Computed longitudinal speed of sound, formation energy and Debye temperature across crystals of space group P-3m1 that contain nickel

We report the longitudinal speed of sound, formation energy and Debye temperature of 10 crystals of space group P-3m1 that contain nickel, calculated at the SevenNet-0 level with SevenNet 0.13.0. The formula alone determines the mean atomic mass listed in the table.

| crystal | mean atomic mass (u) | longitudinal speed of sound (km/s) | formation energy (eV/atom) | elastic Debye temperature (K) |
|---|---|---|---|---|
| CoNiAsP | 55.9 | 5.430 | -0.4233 | 301.4 |
| BeAl2Ni3 | 39.8 | 5.985 | -0.5897 | 351.2 |
| NiPdSn2 | 100.6 | 3.877 | -0.4032 | 178.5 |
| NiRu2 | 86.9 | 5.510 | 0.1297 | 256.8 |
| CoNiP2 | 44.9 | 6.482 | -0.5173 | 362.3 |
| Fe8Ni3Cu | 57.2 | 3.784 | 0.0286 | 253.9 |
| NiAgSn2 | 101.0 | 3.722 | -0.1342 | 198.2 |
| Be2AlNi3 | 36.8 | 6.127 | -0.5324 | 361.7 |
| Al6Co2NiRu3 | 53.5 | 6.176 | -0.6883 | 393.9 |
| Ni2PtSi6 | 53.4 | 5.299 | -0.4016 | 208.6 |

Where the longitudinal speed of sound is higher, the Debye temperature is usually higher too. This does not hold for NiPdSn2 and Fe8Ni3Cu: NiPdSn2 has the higher longitudinal speed of sound (3.877 km/s against 3.784 km/s), but its Debye temperature is lower (178.5 K against 253.9 K). Debye temperatures range from 178.5 K for NiPdSn2 to 393.9 K for Al6Co2NiRu3.